### Results for point defects in crystals that contain fluorine: maximum atomic spin moment and gap between filled and empty levels

We computed the maximum atomic spin moment and gap between filled and empty levels of 6 point defects in crystals that contain fluorine at the revPBE level in SIESTA, and the table gathers the values. Structural relaxation was carried out separately, with PBE, ahead of these calculations.

```
crystal    crystal structure                                               defect  max. spin moment of an atom (μB)  gap between filled and empty levels (eV)
CaMnF4                I4/mcm                           Ba-doped, cell of 24 atoms                              4.67                                     2.580
KBe2BO3F2                R32                           Si-doped, cell of 36 atoms                              0.58                                     2.054
MnZnF4                  Cmmm  F vacancy (next to 2 Mn and 1 Zn), cell of 23 atoms                              4.64                                     0.662
BaIF                  P4/nmm                            S-doped, cell of 24 atoms                              0.83                                     0.576
KAuF4                 I4/mcm                            O-doped, cell of 24 atoms                              0.81                                     0.570
CaSnF6                   R-3                           Sb-doped, cell of 32 atoms                              0.30                                     0.091
```

Looking at the gap between filled and empty levels, the largest value belongs to Ba-doped CaMnF4 (2.580 eV) and the smallest to Sb-doped CaSnF6 (0.091 eV). Crystals with a larger gap between filled and empty levels tend to have a larger maximum atomic spin moment as well, though not necessarily without exceptions. Si-doped KBe2BO3F2 and S-doped BaIF run against this pattern. Si-doped KBe2BO3F2 has the larger gap between filled and empty levels (2.054 eV vs. 0.576 eV), and still its maximum atomic spin moment, 0.58 μB, is smaller than the 0.83 μB found for S-doped BaIF.